### Comparison of band gaps across crystals that contain oxygen

For 12 crystals that contain oxygen, we calculated the band gaps with r2SCAN in GPAW, and the results are collected below. Before these calculations, all structures had been relaxed using PBEsol. No calculation is needed for the mean atomic mass, which is fixed by the chemical formula.

| crystal | mean atomic mass (u) | band gap (eV) |
|---|---|---|
| TiSi2SnO8 (P3) | 29 | 4.195 |
| LaNbSi2O8 (I-4m2) | 35 | 2.732 |
| CoO (rock salt) | 37 | 0.000 |
| ZrO2 (fluorite) | 41 | 3.935 |
| ZrTi2WO8 (Pmmm) | 42 | 0.000 |
| LuNbO4 (P-4m2) | 55 | 1.672 |
| CdPbSe2O6 (Pm) | 57 | 3.248 |
| YAgSO (Pmm2) | 61 | 0.924 |
| La2WO6 (Ccce) | 62 | 3.333 |
| ZrTiPb2O6 (Fm-3m) | 65 | 2.750 |
| OsO2 (rutile) | 74 | 0.000 |
| SnPbO3 (Amm2) | 75 | 1.894 |

LaNbSi2O8 and ZrTiPb2O6 have almost the same band gap (2.732 eV and 2.750 eV), but their mean atomic mass differs clearly: 35 u against 65 u. We see no consistent pattern between the band gap and the mean atomic mass among these entries.